**Computed density and band gap of crystals that contain oxygen**

The table below contains 12 crystals that contain oxygen. For each of them it gives the density and band gap, which were calculated with PBE using the unnamed code.

```
crystal,density (g/cm³),band gap (eV)
SrWO4 (I4_1/a),6.099,4.448
TiO2 (P6_222),2.201,3.366
HfTiO4 (Cm),5.905,3.067
ZrHf2Ti4SnO16 (C2),6.407,2.808
Li2SnO3 (C2/c),4.936,2.505
Ba2InSbO6 (R-3),6.844,0.878
SrZnSn2O6 (P4/mmm),6.013,0.350
BaSnSO2 (P4/mmm),5.748,0.000
Pr2O3 (P-3m1),7.164,0.000
MnCoO3 (R3c),5.770,0.000
TiTaO4 (I-4m2),6.388,0.000
Na2V2S3O3 (R3m),3.248,0.000
```

Comparing the density with the band gap across the table, no clear pattern appears. Pr2O3 has the highest density in this set, 7.164 g/cm³, while TiO2 has the lowest, 2.201 g/cm³. Although ZrHf2Ti4SnO16 and TiTaO4 are almost equal in density (6.407 g/cm³ against 6.388 g/cm³), the band gap of ZrHf2Ti4SnO16 is 2.808 eV and that of TiTaO4 is 0.000 eV.